Calculations with PET-OMat-S, performed in UPET 0.3.1, provide the transverse speed of sound and elastic constant C11 of the 9 crystals that contain zirconium gathered in the following table.

```
crystal,transverse speed of sound (km/s),C11 (GPa)
Mg2ZrHfS6 (R3),2.736,117
ZrHfAlPt (F-43m),0.692,136
ZrHfAl4C5 (R3m),4.855,365
ZrZn (CsCl type),2.345,127
ZrTi2NbN4 (P4/mmm),4.645,445
ZrTiSiN (R3m),2.804,218
Zr7V (P-6m2),1.838,115
Zr2Rh3Mo (R-3m),2.683,297
Zr3Sn3N8 (R3),2.424,173
```

- In most cases, a crystal with a higher transverse speed of sound than another also has a higher elastic constant C11.
- An example of an exception is provided by Mg2ZrHfS6 and ZrHfAlPt. The transverse speed of sound is higher for Mg2ZrHfS6 (2.736 km/s) than for ZrHfAlPt (0.692 km/s), but the elastic constant C11 is lower for Mg2ZrHfS6, at 117 GPa against 136 GPa.
- With transverse speeds of sound of 2.736 km/s and 2.683 km/s, Mg2ZrHfS6 and Zr2Rh3Mo are almost alike in this respect, but their elastic constants C11, 117 GPa and 297 GPa, are clearly apart.
- Among these crystals, ZrHfAl4C5 has the highest transverse speed of sound, at 4.855 km/s, while ZrHfAlPt has the lowest, at 0.692 km/s.